## Calculated densities of states near the Fermi level for crystals that contain oxygen

Take 18 crystals that contain oxygen. Their densities of states near the Fermi level were worked out with LDA+U in VASP 6.6.1, and that is what the table shows. The geometries used here come from an earlier relaxation with PBEsol. Keep in mind that the mean atomic mass is fixed by the formula and isn't calculated.

| crystal | DOS within 0.2 eV of the Fermi level (states/eV per atom) | mean atomic mass (u) |
|---|---|---|
| Ba2CuO3 (Immm) | 0.119 | 64.37 |
| BaNb2PbO6 (P4/mmm) | 0.293 | 62.63 |
| Sr2IrO4 (I4/mmm) | 0.514 | 61.64 |
| LiWO2 (R-3m) | 0.208 | 55.69 |
| SrReTeO6 (P312) | 0.483 | 55.27 |
| Pd3TeO6 (R3) | 0.419 | 54.29 |
| InCuO2 (P3m1) | 0.365 | 52.59 |
| BaY2MnO5 (Immm) | 0.136 | 50.01 |
| Sr2RhO4 (I4/mmm) | 0.627 | 48.88 |
| TiTaO4 (Cmmm) | 0.463 | 48.80 |
| SrHfTi2O6 (R32) | 0.042 | 45.78 |
| Sr2CoMoO6 (Fm-3m) | 0.395 | 42.61 |
| Sr2CrO4 (I4/mmm) | 0.301 | 41.60 |
| GaCuO2 (P3m1) | 0.289 | 41.32 |
| Ga2O3 (P-4m2) | 0.152 | 37.49 |
| LiMoO2 (R-3m) | 0.250 | 33.72 |
| Ca2CuO3 (Immm) | 0.115 | 31.95 |
| LiTiO2 (R-3m) | 0.392 | 21.70 |

Of all the crystals here, the density of states near the Fermi level is highest for Sr2RhO4 (0.627 states/eV per atom) and lowest for SrHfTi2O6 (0.042 states/eV per atom). If you try to line up the mean atomic masses against the densities of states near the Fermi level, no clear pattern comes out for these crystals.

The 3 crystals that contain barium have a mean density of states near the Fermi level of 0.183 states/eV per atom, while the others average 0.334 states/eV per atom. LiWO2 and SrReTeO6 have nearly the same mean atomic mass, 55.69 u and 55.27 u, yet their densities of states near the Fermi level are clearly apart, at 0.208 states/eV per atom and 0.483 states/eV per atom.